## Calculated values of band gap and mean nearest-neighbour distance for crystals of space group P6_3mc

For 11 crystals of space group P6_3mc, the band gap and mean nearest-neighbour distance were calculated with LDA using CP2K. The results are given in the table below. The mean atomic mass was not calculated but followed directly from the formula of each crystal.

| crystal | mean atomic mass (u) | band gap (eV) | mean nearest-neighbour distance (Å) |
|---|---|---|---|
| TiGeO4 | 30.7 | 4.31 | 1.7224 |
| TiSnO4 | 38.4 | 4.14 | 1.8014 |
| CuS | 47.8 | 0.00 | 2.2026 |
| SnO2 | 50.2 | 1.36 | 2.0807 |
| ZnIn2S4 | 60.5 | 0.20 | 2.4181 |
| KSnP | 62.9 | 0.80 | 2.7754 |
| VBiC2 | 71.0 | 0.16 | 1.9979 |
| ZnSe | 72.2 | 1.24 | 2.4186 |
| GeSn2C | 80.5 | 0.00 | 2.2798 |
| Ge3Sn | 84.1 | 0.00 | 2.4651 |
| SnTe2 | 124.6 | 0.00 | 2.9673 |

A tendency was seen for the band gap to be smaller in crystals with a higher mean atomic mass. Compared with CuS, ZnSe had a higher mean atomic mass (72.2 u against 47.8 u) but a larger band gap (1.24 eV against 0.00 eV), contrary to the trend. For the 3 crystals that contain oxygen, the band gap averaged 3.27 eV. The other crystals averaged 0.30 eV.